# A survey of crystals of two elements: computed minimum direct gap and mean nearest-neighbour distance

The following table reports calculated values of the minimum direct gap and mean nearest-neighbour distance for 14 crystals of two elements, obtained at the LAK level in VASP. Unlike the other entries, the mean atomic mass is taken from the formula rather than from the calculations.

<table>
<tr><th>crystal</th><th>minimum direct gap (eV)</th><th>mean atomic mass (u)</th><th>mean nearest-neighbour distance (Å)</th></tr>
<tr><td>La2O3 (P-3m1)</td><td>4.44</td><td>65.16</td><td>2.46</td></tr>
<tr><td>NaBr (rock salt)</td><td>5.33</td><td>51.45</td><td>2.94</td></tr>
<tr><td>SiGe2 (I4_1/amd)</td><td>1.04</td><td>57.78</td><td>2.44</td></tr>
<tr><td>Si3N4 (Fd-3m)</td><td>4.45</td><td>20.04</td><td>1.80</td></tr>
<tr><td>GaN (zinc blende)</td><td>2.33</td><td>41.87</td><td>1.97</td></tr>
<tr><td>SnF2 (P4_12_12)</td><td>4.18</td><td>52.24</td><td>2.11</td></tr>
<tr><td>WO3 (P6/mmm)</td><td>1.95</td><td>57.96</td><td>1.91</td></tr>
<tr><td>KI (CsCl type)</td><td>4.39</td><td>83.00</td><td>3.72</td></tr>
<tr><td>GeO2 (Fd-3m)</td><td>3.83</td><td>34.88</td><td>1.72</td></tr>
<tr><td>HfO2 (fluorite)</td><td>4.48</td><td>70.16</td><td>2.20</td></tr>
<tr><td>CsF (rock salt)</td><td>6.05</td><td>75.95</td><td>3.00</td></tr>
<tr><td>AlN (wurtzite)</td><td>5.36</td><td>20.49</td><td>1.89</td></tr>
<tr><td>IrSb3 (Im-3)</td><td>0.30</td><td>139.38</td><td>2.67</td></tr>
<tr><td>BAs (wurtzite)</td><td>2.63</td><td>42.87</td><td>2.09</td></tr>
</table>

IrSb3 has the smallest minimum direct gap in the table, 0.30 eV, whereas that of CsF, 6.05 eV, is the largest. Within this table, the minimum direct gap and the mean nearest-neighbour distance show no clear relation to each other. Although the minimum direct gaps of Si3N4 (4.45 eV) and KI (4.39 eV) are almost equal, their mean nearest-neighbour distances differ markedly, at 1.80 Å and 3.72 Å.